This table reports calculated band gap and linear thermal expansion coefficient at 300 K for 10 crystals of three elements. The calculations used PBEsol in Quantum ESPRESSO 7.5.

```
crystal	structure	band gap (eV)	linear thermal expansion at 300 K (×10⁻⁶/K)
LiCdAs	half-Heusler	0.00	15.87
Li2MgPb	Heusler	0.00	32.82
Sc3PbC	Pm-3m	0.00	8.62
In2AsP	P3m1	0.00	4.43
AlRu2W	Heusler	0.00	7.70
Y3MgTl2	P-3m1	0.00	13.98
MgGeAs2	I-42d	0.67	3.69
AlAgTe2	I-42d	1.09	5.17
Be3CdTe4	P-43m	1.74	7.69
Ca3MgS4	Pm-3m	1.98	19.12
```

With 32.82 ×10⁻⁶/K, Li2MgPb shows the largest linear thermal expansion coefficient at 300 K of the crystals listed, whereas MgGeAs2 shows the smallest linear thermal expansion coefficient at 300 K, 3.69 ×10⁻⁶/K. In this set, linear thermal expansion coefficient at 300 K and band gap do not appear to be related in any clear way.